Using PET-MAD-S 1.6+D3(BJ) calculations run in UPET, the formation energy and volume per atom were determined for 8 crystals of space group R3m. The results are shown below. The column for the mean atomic mass requires no calculation, as its values are determined by the chemical formula alone. It should be kept in mind that such calculations say nothing about whether each of these crystals can be made. Some are known only on paper.

```
crystal      mean atomic mass (u)  formation energy (eV/atom)  volume per atom (Å³)
SiGeSn2                        85                        0.08                 27.68
Si4SnC5                        29                       −0.02                 11.36
CdSiN2                         42                       −0.30                 11.96
GaSbTeSe2                      95                       −0.31                 26.08
Al3GaBiAs3                     73                       −0.35                 24.63
HgCdTe2                       142                       −0.37                 34.66
Al2Ga2InAs5                    68                       −0.47                 23.58
Al4SbAs3                       57                       −0.47                 24.12
```

Sorting the crystals by volume per atom reveals a general tendency for the mean atomic mass to be higher where the volume per atom is larger. The trend does not hold for every pair. For SiGeSn2 the volume per atom is 27.68 Å³, larger than the 26.08 Å³ of GaSbTeSe2, but the mean atomic mass of SiGeSn2 is 85 u, which is lower than the 95 u found for GaSbTeSe2. The two ends of the range in volume per atom are marked by HgCdTe2, with 34.66 Å³, and by Si4SnC5, with 11.36 Å³.